**Computed Poisson's ratio and density across crystals that contain tin**

For 16 crystals that contain tin, the Poisson's ratio and density were calculated with PET-OMat-S using UPET 0.3.1, and the results are given below.

```
crystal,structure,Poisson's ratio,density (g/cm³)
Pt3Sn,Cu3Au type,0.371,17.476
Ni3Sn,Cu3Au type,0.301,9.485
Co4GeSn,Pmc2_1,0.328,9.297
ZrCuSn2,P4/nmm,0.300,7.989
AlFe2Sn,P-3m1,0.295,7.824
Hg2GeSnAs4,I-4,0.315,6.567
SiSn3Pb2,Cm,0.304,6.204
Ti3Sn,Cu3Au type,0.373,6.054
Li2AgSn,Heusler,0.312,5.749
GeSnC6,P-42m,0.237,5.699
Li2CuSn,F-43m,0.251,5.226
Si10GeSn8C,P1,0.266,4.435
Mg4SiGeSn2N8,P1,0.265,4.418
Sr4Ca4GeSn3,Pm,0.239,3.794
Si8GeSn3,P1,0.234,3.772
SiGe2SnS8,C2,0.191,2.953
```

Of all entries, Pt3Sn has the highest density, 17.476 g/cm³, and SiGe2SnS8 the lowest, 2.953 g/cm³. Where the density is higher, the Poisson's ratio is usually higher too. Ni3Sn has a higher density than Ti3Sn (9.485 g/cm³ against 6.054 g/cm³), yet its Poisson's ratio is lower: 0.301 against 0.373. With 5.749 g/cm³ and 5.699 g/cm³, the density of Li2AgSn and GeSnC6 is almost equal. Their Poisson's ratio differs clearly, 0.312 for Li2AgSn and 0.237 for GeSnC6. Averaged over the 5 crystals that contain silicon, the density is 4.356 g/cm³, compared with 7.742 g/cm³ for the rest.

The results say nothing about whether all of these crystals can be made, and some of them exist only on paper.